**Computed elastic constant C11 and transverse speed of sound across crystals of space group Pm-3m**

The table below lists the elastic constant C11 and transverse speed of sound of 12 crystals of space group Pm-3m, all calculated with PBEsol in VASP.

```
crystal    C11 (GPa)  transverse speed of sound (km/s)
Sr3SnO            98                              2.81
InNi3N           332                              2.85
Mg3ZnSe4         129                              2.99
Y3InP4           194                              3.19
Sr3PN            129                              3.24
Fe3PdN           369                              3.36
Al8Pt3Ru5        377                              3.48
GaCo3N           432                              3.54
Sc3GaO           225                              4.04
Hf3TiC4          545                              4.08
Zr3HfC4          510                              4.62
Ti3AlB           328                              5.13
```

There is a general tendency in the table for the transverse speed of sound to increase as the elastic constant C11 increases. Not every pair follows the trend. Compare GaCo3N and Ti3AlB: the elastic constant C11 is 432 GPa for GaCo3N and 328 GPa for Ti3AlB, while the transverse speed of sound is 3.54 km/s and 5.13 km/s, so here the transverse speed of sound is lower for the crystal whose elastic constant C11 is higher. The transverse speed of sound is highest for Ti3AlB, at 5.13 km/s, and lowest for Sr3SnO, at 2.81 km/s. In elastic constant C11, InNi3N and Ti3AlB hardly differ (332 GPa against 328 GPa). In transverse speed of sound, however, they do: 2.85 km/s for InNi3N, 5.13 km/s for Ti3AlB.